### Calculated substitution energy, change in volume per atom and distance to the site's neighbours of tin-doped crystals

For 6 tin-doped crystals, the substitution energy, change in volume per atom and distance to the site's neighbours were calculated with PET-MAD-S 1.6, using UPET, and are collected in the following table.

\begin{tabular}{lrrrrr}
\hline
crystal & crystal structure & defect & substitution energy (eV) & change in volume (\%) & mean distance to neighbours (Å) \\
\hline
Al3GaAsP3 & Pmm2 & Sn-doped, cell of 32 atoms & 1.06 & 1.49 & 2.509 \\
Ag3AsO4 & P-43n & Sn-doped, cell of 32 atoms & 1.04 & 0.44 & 1.965 \\
Nb3Al & Pm-3n & Sn-doped, cell of 32 atoms & 0.04 & 1.00 & 2.975 \\
Mg2AlIn & P2/m & Sn-doped, cell of 32 atoms & -0.31 & 1.29 & 3.170 \\
CuSbS2 & Pnma & Sn-doped, cell of 32 atoms & -0.33 & 0.23 & 2.628 \\
Cu3SbS4 & I-42m & Sn-doped, cell of 32 atoms & -1.06 & -0.21 & 2.432 \\
\hline
\end{tabular}

The change in volume per atom ranges from -0.21 % for Sn-doped Cu3SbS4 to 1.49 % for Sn-doped Al3GaAsP3. Where the substitution energy is higher, the change in volume per atom is mostly larger too. Against this tendency, Sn-doped Ag3AsO4 has a higher substitution energy than Sn-doped Mg2AlIn (1.04 eV against -0.31 eV) and still a smaller change in volume per atom (0.44 % against 1.29 %). Similar values of substitution energy, 1.06 eV for Sn-doped Al3GaAsP3 and 1.04 eV for Sn-doped Ag3AsO4, go here with clearly different changes in volume per atom: 1.49 % and 0.44 %.

Neutral defects were assumed throughout, with energies referred to exchange of atoms with the pure elements.